### Table of densities of states near the Fermi level for crystals of three elements

Calculated densities of states near the Fermi level are given here for 9 crystals of three elements. The method is PBE, and the program is SIESTA. The structures used here come from an earlier relaxation with PBEsol. Unlike the other columns, the mean atomic mass follows directly from the formula.

```
crystal                    mean atomic mass (u)  DOS within 0.2 eV of the Fermi level (states/eV per atom)
LiAlGa (P6_3/mmc)                            35                                                       0.31
TiRuO4 (Cmmm)                                35                                                       0.67
ZrNbO4 (P-4m2)                               41                                                       0.64
TiBiO3 (cubic perovskite)                    61                                                       0.45
LaNi2Si2 (I4/mmm)                            62                                                       0.76
Cu2GeSe4 (I-42m)                             74                                                       0.73
YRh2Ge2 (I4/mmm)                             88                                                       0.48
LaNbSe4 (P-4m2)                              91                                                       0.28
Hf2SiC (Pmn2_1)                              99                                                       0.44
```

Across this table, knowing the density of states near the Fermi level of a crystal says little about its mean atomic mass. The density of states near the Fermi level ranges from 0.28 states/eV per atom for LaNbSe4 to 0.76 states/eV per atom for LaNi2Si2.